Crystals of space group C2/m: formation energies

For 7 crystals of space group C2/m I give here the formation energies. The values come from my own calculations with PBEsol, run in Quantum ESPRESSO. The mean atomic mass in the table is not a result of the calculations. It follows directly from the formula.

<table>
<tr><th>crystal</th><th>formation energy (eV/atom)</th><th>mean atomic mass (u)</th></tr>
<tr><td>YSc5N6</td><td>-2.0327</td><td>33.1</td></tr>
<tr><td>Al5CoNi2Rh2</td><td>-0.7924</td><td>51.7</td></tr>
<tr><td>In2Ge2O7</td><td>-1.7093</td><td>44.3</td></tr>
<tr><td>AlInCu2O4</td><td>-1.5967</td><td>41.6</td></tr>
<tr><td>IrRu</td><td>-0.0373</td><td>146.6</td></tr>
<tr><td>Zr2Hf5C7</td><td>-0.9945</td><td>82.8</td></tr>
<tr><td>Sc4AlN5</td><td>-1.9125</td><td>27.7</td></tr>
</table>

A higher formation energy mostly goes with a higher mean atomic mass in this table. Al5CoNi2Rh2 has a higher formation energy than Zr2Hf5C7 (-0.7924 eV/atom against -0.9945 eV/atom), yet its mean atomic mass is lower: 51.7 u against 82.8 u. I find the highest formation energy for IrRu and the lowest for YSc5N6, at -0.0373 eV/atom and -2.0327 eV/atom respectively.